# Calculated values of formation energy, band gap, mean nearest-neighbour distance and density across crystals of three elements

For 9 crystals of three elements, the formation energy, band gap, mean nearest-neighbour distance and density were calculated with r2SCAN+rVV10 using the unnamed plane-wave code, and the results are collected in the table below.

```
crystal	structure	formation energy (eV/atom)	band gap (eV)	mean nearest-neighbour distance (Å)	density (g/cm³)
Ti3Cu7Mo3	R3m	0.055	0.0	2.4975	8.42
La3YO6	Cm	-3.759	4.3	2.3381	6.43
CuPdSi4	R-3m	0.034	0.0	2.4206	5.13
V3Ga3N8	P-6	-0.665	0.2	1.7860	4.39
Pb2TeS	Pmmm	-0.575	0.4	3.0386	7.88
ZrNiGe2	P4/nmm	-0.621	0.0	2.5535	7.66
Nb6CoRh	P-4m2	-0.163	0.0	2.6108	9.05
CoNi2Si6	Immm	-0.433	0.0	2.2975	5.03
Ta2Al3Ni	P6_3/mmc	-0.525	0.0	2.5735	9.58
```

As a rule, though not in every case, the density is higher where the mean nearest-neighbour distance is larger. Pb2TeS and Ta2Al3Ni go against this tendency. Pb2TeS has the larger mean nearest-neighbour distance (3.0386 Å against 2.5735 Å), yet its density is lower (7.88 g/cm³ against 9.58 g/cm³). Of the crystals listed, Ta2Al3Ni has the highest density (9.58 g/cm³) and V3Ga3N8 the lowest (4.39 g/cm³).